# Table of density of states near the Fermi level and mean nearest-neighbour distance for sheets that contain niobium

For 9 sheets that contain niobium, I calculated the density of states near the Fermi level and mean nearest-neighbour distance with r2SCAN+rVV10 as implemented in VASP 6.6.1. The results are collected in the following table.

```
crystal                 form  DOS within 0.2 eV of the Fermi level (states/eV per atom)  mean nearest-neighbour distance (Å)
NbWMoS6             2 layers                                                      0.322                                 2.41
NbWS4               2 layers                                                      0.392                                 2.42
NbMoS4              2 layers                                                      0.411                                 2.42
NbWSe2S2            2 layers                                                      0.382                                 2.46
NbS2      parallel, S over S                                                      0.866                                 2.49
NbSeS           single layer                                                      0.948                                 2.52
Nb2TeS3         single layer                                                      0.761                                 2.53
NbSe2           single layer                                                      0.917                                 2.60
NbTe2           single layer                                                      0.978                                 2.81
```

Looking at the densities of states near the Fermi level and mean nearest-neighbour distances together, a higher density of states near the Fermi level is mostly accompanied by a larger mean nearest-neighbour distance. For NbMoS4 and NbWSe2S2, the trend is reversed: NbMoS4 has the higher density of states near the Fermi level of the two (0.411 states/eV per atom and 0.382 states/eV per atom), but the mean nearest-neighbour distance of NbMoS4 (2.42 Å) is smaller than that of NbWSe2S2 (2.46 Å). The mean density of states near the Fermi level is 0.365 states/eV per atom among the 3 crystals that contain tungsten and 0.814 states/eV per atom among the others.